# Table of films with (110) faces with work function, band gap, surface energy and mean nearest-neighbour distance

Below are 8 films with (110) faces. Their work function, band gap, surface energy and mean nearest-neighbour distance were calculated with AM05. The program was SIESTA.

\begin{tabular}{lrrrrrr}
\hline
crystal & crystal structure & film & work function (eV) & band gap (eV) & surface energy (J/m²) & mean nearest-neighbour distance (Å) \\
\hline
FeNi(110) & P4/mmm & 3.5 Å & 4.394 & 0.000 & 3.0 & 2.3850 \\
MnCoNiPd(110) & Pmm2 & 6.5 Å & 4.659 & 0.000 & 2.1 & 2.4316 \\
AlRu(110) & CsCl type & 6.3 Å & 4.554 & 0.000 & 2.6 & 2.5564 \\
Fe(110) & bcc & 9.9 Å & 4.651 & 0.000 & 3.1 & 2.4025 \\
ZnSnSb2(110) & I-42d & 6.6 Å & 4.511 & 0.000 & 0.5 & 2.7013 \\
CaCdAu2(110) & Heusler & 9.7 Å & 3.023 & 0.000 & 0.9 & 2.9156 \\
NaBi(110) & P4/mmm & 7.2 Å & 3.409 & 0.000 & 0.4 & 3.4018 \\
Li3Ag(110) & Fm-3m & 4.5 Å & 2.649 & 0.000 & 0.7 & 2.7528 \\
\hline
\end{tabular}

The surface energy ranges from 0.4 J/m² for NaBi(110) to 3.1 J/m² for Fe(110). Compare the mean nearest-neighbour distance with the surface energy. Where the mean nearest-neighbour distance is larger, the surface energy tends to be lower. The tendency does not hold for CaCdAu2(110) and ZnSnSb2(110). The mean nearest-neighbour distance of CaCdAu2(110) is 2.9156 Å, that of ZnSnSb2(110) is 2.7013 Å. The surface energy of CaCdAu2(110) is 0.9 J/m², that of ZnSnSb2(110) is 0.5 J/m², so it is higher for CaCdAu2(110).